## Computed maximum atomic spin moment and density of states near the Fermi level of point defects in crystals that contain oxygen

We ran PBEsol calculations in SIESTA on 14 point defects in crystals that contain oxygen, and the table shows the resulting maximum atomic spin moment and density of states near the Fermi level.

```
crystal,crystal structure,defect,max. spin moment of an atom (μB),DOS within 0.4 eV of the Fermi level (states/eV per atom)
HfTiV2O8,Pm,6.25% Cl,1.6,0.3
NaTiWO4,–,"Na vacancy, sheet, cell of 27 atoms",0.5,0.4
Cr2CoO4,spinel,"Ga-doped, cell of 28 atoms",2.8,0.3
Al2CuO4,spinel,"Au-doped, cell of 28 atoms",0.6,0.5
LiCo2O4,Imma,"Na-doped, cell of 28 atoms",2.5,0.6
Mg4CoO5,R-3m,6.67% N,2.6,0.3
MnO2,P4_2/mnm,"Al-doped, cell of 24 atoms",2.4,0.3
AlFe2O4,spinel,"Sn-doped, cell of 28 atoms",3.8,0.4
Hf2NbVO8,Cmm2,"O vacancy (site 4 of 4), cell of 23 atoms",2.3,0.4
Sr2RuSnO6,I4/m,16.7% N,0.5,0.5
Sc9Al3O2,P-3m1,16.7% Co,0.6,0.8
VWO4,Cmmm,"N-doped, cell of 24 atoms",1.4,0.5
Ba2CaOsO6,Fm-3m,8.33% N,1.0,0.3
MnCo3O4,Cmmm,"N-doped, cell of 24 atoms",3.9,0.9
```

The maximum atomic spin moment does not follow the density of states near the Fermi level in any recognisable pattern across this set. Splitting the table helps here: the 4 crystals that contain cobalt reach a mean maximum atomic spin moment of 3.0 μB, and the remaining ones 1.5 μB.